## Calculated density of states near the Fermi level and defect formation energy of point defects in crystals that contain rhenium

Listed below are 10 point defects in crystals that contain rhenium together with their density of states near the Fermi level and defect formation energy. These quantities were computed at the PBE+D3(BJ) level, and GPAW was used for all calculations.

```
crystal     crystal structure                                              defect  DOS within 0.4 eV of the Fermi level (states/eV per atom)  defect formation energy (eV)
ReMoTeS3                 P3m1                   Re interstitial, cell of 25 atoms                                                        0.3                         2.954
ReMo3S8                  Pmm2   Re-on-Mo antisite (site 1 of 3), cell of 24 atoms                                                        0.2                         1.542
ReWMo2Se8                Pmm2   Re-on-Mo antisite (site 1 of 2), cell of 24 atoms                                                        0.3                         1.636
ReSnS4                  P-6m2                        Sn vacancy, cell of 23 atoms                                                        0.6                         3.134
ReMoS4                   Pmma                 Re-on-Mo antisite, cell of 24 atoms                                                        0.4                         1.531
ReWMo2S8                 Pmm2   Re-on-Mo antisite (site 1 of 2), cell of 24 atoms                                                        0.2                         1.546
ReMo3Te4S4                 Pm                    S interstitial, cell of 25 atoms                                                        0.2                         2.090
Ta2ReWS8                 Pmm2  S vacancy (next to 2 Ta and 1 W), cell of 23 atoms                                                        0.2                         3.288
HfReSe2S2               P-6m2                        Se vacancy, cell of 23 atoms                                                        0.5                         2.627
ReMoSn2S8                P3m1           S vacancy (site 1 of 8), cell of 35 atoms                                                        0.3                         1.274
```

When the defect formation energy is compared with the density of states near the Fermi level, no clear pattern emerges. Among the crystals considered, the S vacancy in Ta2ReWS8 has the highest defect formation energy, at 3.288 eV, while the lowest defect formation energy, 1.274 eV, is obtained for the S vacancy in ReMoSn2S8. Averaged over the 7 crystals that contain molybdenum, the defect formation energy is 1.796 eV. For the rest of the table, the average is 3.016 eV.